**Band gap and electron affinity across films with (11-20) faces**

Let's start with the table. It has 10 films with (11-20) faces, and the band gap and electron affinity for each come from calculations with PW91 in GPAW 26.7.0. Just so it's clear, the relaxation of the structures was done earlier, with PBEsol.

```
crystal         crystal structure    film  band gap (eV)  electron affinity (eV)
BeO(11-20)               wurtzite  13.5 Å           6.03                    1.36
Li2HCl(11-20)                R-3m  15.0 Å           3.73                    1.80
LiTaO3(11-20)                 R3c  10.3 Å           3.33                    3.49
Zn2TeSe(11-20)               P3m1   6.2 Å           2.22                    3.42
ZnCdSe2(11-20)               P3m1   8.3 Å           1.79                    4.07
ZnHgSeS(11-20)                R3m   8.1 Å           1.27                    4.49
InN(11-20)               wurtzite   3.5 Å           1.25                    4.30
In3As2P(11-20)               P3m1   8.5 Å           0.99                    4.04
GaInBP3(11-20)               P3m1   7.5 Å           0.96                    4.12
GaInSbP(11-20)                R3m   8.4 Å           0.91                    3.80
```

A crystal with a larger electron affinity here usually has a smaller band gap, though it isn't a strict rule. If you compare ZnHgSeS(11-20) with GaInSbP(11-20), it goes against the trend. ZnHgSeS(11-20) has the larger electron affinity (4.49 eV against 3.80 eV), and still its band gap (1.27 eV) is larger than that of GaInSbP(11-20) (0.91 eV). Averaged over the 4 crystals that contain indium, the electron affinity is 4.06 eV, while the others come to 3.10 eV. For electron affinity, the two ends are ZnHgSeS(11-20) at 4.49 eV and BeO(11-20) at 1.36 eV.